A table of computed energy above the bulk and layer spacing for sheets that contain sulfur

We calculated the energy above the bulk and layer spacing of 14 sheets that contain sulfur with MACE-MPA-0+D3(BJ). The runs were done in MACE. The table below collects the results.

| crystal | form | energy above the bulk (J/m²) | layer spacing (Å) |
|---|---|---|---|
| ZrPbS2F2 | 3 layers | 1.13 | 7.5139 |
| HfPtS4 | 2 layers | 0.55 | 5.6106 |
| MoTeS | 2 layers | 0.53 | 6.8265 |
| W4Se3S5 | 2 layers | 0.52 | 6.2248 |
| WMoSe3S | 2 layers | 0.50 | 6.4624 |
| W3MoS8 | 2 layers | 0.49 | 6.0533 |
| Zr2Se3S | 3 layers | 0.45 | 6.0350 |
| ZrSnS4 | 3 layers | 0.45 | 5.7189 |
| ZrSeS | 3 layers | 0.45 | 5.9352 |
| Sn4Se5S3 | 2 layers | 0.37 | 5.9152 |
| HfS2 | 2 layers | 0.36 | 5.6529 |
| Sn3Se2S4 | 2 layers | 0.36 | 5.7246 |
| AlInS3 | 3 layers | 0.32 | 8.7348 |
| GaS | 2 layers | 0.32 | 7.9190 |

Knowing the energy above the bulk of a crystal here does not indicate its layer spacing in any clear way.